These 10 crystals that contain carbon are listed with their formation energy and density of states near the Fermi level, which we calculated with PBEsol in ABINIT. Unlike the other columns, the mean atomic mass is fixed by the formula rather than calculated.

```
crystal            formation energy (eV/atom)  DOS within 0.2 eV of the Fermi level (states/eV per atom)  mean atomic mass (u)
Zr4C3N (Pm-3m)                        -1.2380                                                      0.206                  51.9
HfTa2C3 (I4/mmm)                      -0.8142                                                      0.286                  96.1
HfNb4C2N3 (R3m)                       -1.1179                                                      0.328                  61.6
Nb2InC (P6_3/mmc)                     -0.5177                                                      0.442                  78.2
NbC (zinc blende)                      0.0266                                                      0.492                  52.5
V2C (CdI2 type)                       -0.5105                                                      0.542                  38.0
ZrAlWC (P-6m2)                        -0.3984                                                      0.551                  78.5
HfSiSnC (P3m1)                         0.4991                                                      0.567                  84.3
Mo3SiC4 (P-43m)                        0.4745                                                      0.667                  45.5
RuMoCN (P-6m2)                         0.1621                                                      0.685                  55.8
```

- Looking at formation energy, the range runs from -1.2380 eV/atom for Zr4C3N up to 0.4991 eV/atom for HfSiSnC.
- Crystals with a higher formation energy tend to have a higher density of states near the Fermi level as well, though not in every case.
- Take HfSiSnC and RuMoCN: the formation energy is higher for HfSiSnC (0.4991 eV/atom against 0.1621 eV/atom), but the density of states near the Fermi level is lower (0.567 states/eV per atom against 0.685 states/eV per atom).
- For the 3 crystals that contain nitrogen, the mean formation energy comes to -0.7313 eV/atom. The others average -0.1772 eV/atom.